In this example we consider 12 films that contain zinc. For each of them the ionisation energy, electron affinity, surface energy and minimum direct gap were calculated at the r2SCAN+D4 level using the unnamed plane-wave code, and the results are collected in the following table.

| crystal | crystal structure | film | ionisation energy (eV) | electron affinity (eV) | surface energy (J/m²) | minimum direct gap (eV) |
|---|---|---|---|---|---|---|
| ZnHgSe2(100) | Pna2_1 | 14.3 Å | 5.72 | 4.655 | 0.346 | 1.1 |
| Mg2Zn3Te5(010) | R3m | 8.7 Å | 5.76 | 3.021 | 0.380 | 2.7 |
| ZnTe(110) | zinc blende | 10.9 Å | 5.39 | 3.201 | 0.415 | 2.2 |
| ZnHgO2(11-20) | P3m1 | 6.8 Å | 6.36 | 4.822 | 0.563 | 1.6 |
| Zn2Cd2SeS3(11-20) | R3m | 6.0 Å | 6.05 | 3.763 | 0.566 | 2.3 |
| ZnCdO2(110) | P4/mmm | 9.0 Å | 4.65 | 4.350 | 0.744 | 2.0 |
| ZnBe3TeSe2S(010) | Cm | 15.2 Å | 5.90 | 3.788 | 0.803 | 2.1 |
| MgZnO2(110) | P4/mmm | 17.0 Å | 4.59 | 2.591 | 1.105 | 3.5 |
| Zn2GaNO2(100) | Cmc2_1 | 9.6 Å | 5.73 | 3.828 | 1.137 | 1.9 |
| Mg3ZnO4(110) | P4/mmm | 4.2 Å | 4.97 | 2.077 | 1.138 | 3.4 |
| ZnCd3O4(010) | C2/m | 4.9 Å | 4.86 | 4.620 | 1.493 | 0.2 |
| SrZnO2(010) | Pnma | 5.0 Å | 4.09 | 2.602 | 1.684 | 1.5 |

In most cases, a crystal whose minimum direct gap is larger has an electron affinity that is smaller. The trend does not hold for ZnBe3TeSe2S(010) and SrZnO2(010). Although the minimum direct gap of ZnBe3TeSe2S(010) is larger (2.1 eV compared with 1.5 eV), its electron affinity of 3.788 eV is larger than the 2.602 eV of SrZnO2(010). One more exception can be observed. Here ZnHgO2(11-20) shows a larger minimum direct gap than ZnCd3O4(010), with 1.6 eV against 0.2 eV, while the electron affinity of ZnHgO2(11-20) (4.822 eV) is larger than that of ZnCd3O4(010) (4.620 eV).